The table lists the density and volume per atom of 9 crystals of space group P2_1 that contain sulfur, calculated with PBE in VASP. Only the mean atomic mass is taken from the formula. The calculations do not supply it.

```
crystal    density (g/cm³)  mean atomic mass (u)  volume per atom (Å³)
Na3SF                2.224                    24                  17.9
BeCd2S3              4.262                    55                  21.4
Mg2ZnS3              2.632                    35                  22.1
MgS                  2.094                    28                  22.4
Zn3Se2S              4.771                    64                  22.4
Ga2SiS               3.697                    50                  22.4
MgZn3Se3S            4.317                    61                  23.5
CdS                  4.734                    72                  25.3
In2SiS               4.292                    72                  28.0
```

As a tendency, the mean atomic mass is higher where the volume per atom is larger. The tendency does not hold for MgS against BeCd2S3. With a volume per atom of 22.4 Å³ against 21.4 Å³, MgS still has a mean atomic mass of 28 u, which is lower than the 55 u of BeCd2S3.